### Maximum gap near the Fermi level and maximum atomic spin moment for a set of point defects in crystals that contain oxygen

The data set covers 12 point defects in crystals that contain oxygen. For each of them the table gives the maximum gap near the Fermi level and maximum atomic spin moment, calculated with vdW-DF-cx in SIESTA. Before these calculations, the crystal structures were relaxed with PBEsol.

| crystal | crystal structure | defect | max. gap near the Fermi level (eV) | max. spin moment of an atom (μB) |
|---|---|---|---|---|
| RbSn2P3O12 | R-3 | In-doped, cell of 36 atoms | 3.3 | 0.1 |
| MgCdSn2O6 | R3 | In-doped, cell of 40 atoms | 1.7 | 0.1 |
| LaYO3 | P3m1 | Pb-doped, cell of 30 atoms | 2.9 | 0.2 |
| CdGeH2O4 | Pm | H vacancy (site 2 of 2), cell of 31 atoms | 1.3 | 0.3 |
| Mg2HfSiO6 | R3 | Sb-doped, cell of 40 atoms | 2.3 | 0.3 |
| Al3NO3 | R-3m | N vacancy, cell of 55 atoms | 2.8 | 0.4 |
| MgSiO3 | Pnma | Si vacancy, cell of 39 atoms | 5.6 | 0.4 |
| YScTa2O8 | P2 | Sc-on-Ta antisite (site 2 of 2), cell of 24 atoms | 3.9 | 0.4 |
| LuTaO4 | C2/c | W-doped, cell of 24 atoms | 3.0 | 0.7 |
| NaHO | P2_1/m | H vacancy, cell of 23 atoms | 2.9 | 0.8 |
| NiO | R-3m | O interstitial, cell of 29 atoms | 0.5 | 1.2 |
| MnCr2O4 | I4_1md | S-doped, cell of 28 atoms | 0.9 | 4.3 |

In this table I see no clear relation between the maximum gap near the Fermi level and the maximum atomic spin moment.